For 6 crystals that contain lead, the effective hole mass, band gap and effective electron mass are given in the following table. The values were obtained from calculations with LDA in VASP 6.6.1. Before these calculations, the crystal structures had been relaxed with r2SCAN. The column of mean atomic mass was not produced by the calculations. It is simply worked out from the formula.

```
crystal     structure  hole mass (mₑ)  band gap (eV)  mean atomic mass (u)  electron mass (mₑ)
PbF2         P4_12_12           2.569          4.072                    82               0.708
ScAlSnPbO6         R3           1.825          2.250                    49               1.110
Al2SnPbO6          R3           1.783          1.208                    48               0.552
PbCl2        P4_2/mnm           1.310          2.817                    93               0.586
Si7PbC8            Pm           0.617          0.891                    31               0.273
Pb2SeS           P3m1           0.301          1.117                   131               0.337
```

The smallest effective hole mass in this set, 0.301 mₑ, belongs to Pb2SeS, and the largest effective hole mass, 2.569 mₑ, belongs to PbF2. When the crystals are compared in pairs, the one with the larger effective hole mass usually also has the larger effective electron mass. An exception to this tendency is formed by PbF2 and ScAlSnPbO6. The effective hole mass of PbF2 is larger (2.569 mₑ against 1.825 mₑ), yet its effective electron mass (0.708 mₑ) is smaller than that of ScAlSnPbO6 (1.110 mₑ).